## Minimum direct gap, ionisation energy and surface energy for films with (010) faces that contain sulfur

Calculated values (PBEsol, the unnamed code) of the minimum direct gap, ionisation energy and surface energy are tabulated for 15 films with (010) faces that contain sulfur.

```json
[
  {"crystal": "In3BiS6(010)", "crystal structure": "P2_1/m", "film": "7.7 Å", "minimum direct gap (eV)": 1.36, "ionisation energy (eV)": 6.095, "surface energy (J/m²)": 0.4},
  {"crystal": "CaZrS3(010)", "crystal structure": "Pnma", "film": "5.5 Å", "minimum direct gap (eV)": 1.72, "ionisation energy (eV)": 6.091, "surface energy (J/m²)": 1.0},
  {"crystal": "InAgS2(010)", "crystal structure": "Pna2_1", "film": "4.1 Å", "minimum direct gap (eV)": 2.17, "ionisation energy (eV)": 5.904, "surface energy (J/m²)": 0.4},
  {"crystal": "Zn2SeS(010)", "crystal structure": "Cm", "film": "7.8 Å", "minimum direct gap (eV)": 2.18, "ionisation energy (eV)": 5.863, "surface energy (J/m²)": 0.4},
  {"crystal": "SrSO3(010)", "crystal structure": "P2_1/m", "film": "15.7 Å", "minimum direct gap (eV)": 3.91, "ionisation energy (eV)": 5.858, "surface energy (J/m²)": 0.6},
  {"crystal": "Li3AlGa2Se3S3(010)", "crystal structure": "Cm", "film": "11.0 Å", "minimum direct gap (eV)": 2.12, "ionisation energy (eV)": 5.723, "surface energy (J/m²)": 0.3},
  {"crystal": "Ga2In2Te5S(010)", "crystal structure": "Cm", "film": "8.3 Å", "minimum direct gap (eV)": 1.27, "ionisation energy (eV)": 5.357, "surface energy (J/m²)": 0.3},
  {"crystal": "Ag2S3(010)", "crystal structure": "Fdd2", "film": "12.3 Å", "minimum direct gap (eV)": 1.34, "ionisation energy (eV)": 5.325, "surface energy (J/m²)": 0.2},
  {"crystal": "ZnCd2Hg3Te3S3(010)", "crystal structure": "Cm", "film": "13.0 Å", "minimum direct gap (eV)": 0.51, "ionisation energy (eV)": 5.272, "surface energy (J/m²)": 0.2},
  {"crystal": "Zn5TeSe2S2(010)", "crystal structure": "Imm2", "film": "8.0 Å", "minimum direct gap (eV)": 1.53, "ionisation energy (eV)": 5.238, "surface energy (J/m²)": 0.4},
  {"crystal": "InBiS2(010)", "crystal structure": "P2_1/m", "film": "11.1 Å", "minimum direct gap (eV)": 0.46, "ionisation energy (eV)": 5.080, "surface energy (J/m²)": 0.3},
  {"crystal": "Ag2GeTeS2(010)", "crystal structure": "Imm2", "film": "5.9 Å", "minimum direct gap (eV)": 0.41, "ionisation energy (eV)": 5.047, "surface energy (J/m²)": 0.3},
  {"crystal": "Na2In3AgS6(010)", "crystal structure": "C2/m", "film": "17.0 Å", "minimum direct gap (eV)": 1.22, "ionisation energy (eV)": 4.935, "surface energy (J/m²)": 0.5},
  {"crystal": "Pb5Te2Se2S(010)", "crystal structure": "R3m", "film": "8.8 Å", "minimum direct gap (eV)": 1.02, "ionisation energy (eV)": 4.766, "surface energy (J/m²)": 0.3},
  {"crystal": "Ga4CdBi4S(010)", "crystal structure": "R3m", "film": "8.9 Å", "minimum direct gap (eV)": 0.55, "ionisation energy (eV)": 4.352, "surface energy (J/m²)": 0.3}
]
```

Crystals with a larger minimum direct gap mostly have a higher ionisation energy as well. SrSO3(010) and In3BiS6(010) run against this. SrSO3(010) has the larger minimum direct gap (3.91 eV against 1.36 eV), but its ionisation energy, 5.858 eV, is lower than the 6.095 eV of In3BiS6(010). A further exception is found for Zn5TeSe2S2(010) and Ga2In2Te5S(010): Zn5TeSe2S2(010) has the larger minimum direct gap (1.53 eV against 1.27 eV), yet its ionisation energy is lower than that of Ga2In2Te5S(010) (5.238 eV against 5.357 eV). The ionisation energy ranges from 4.352 eV for Ga4CdBi4S(010) to 6.095 eV for In3BiS6(010).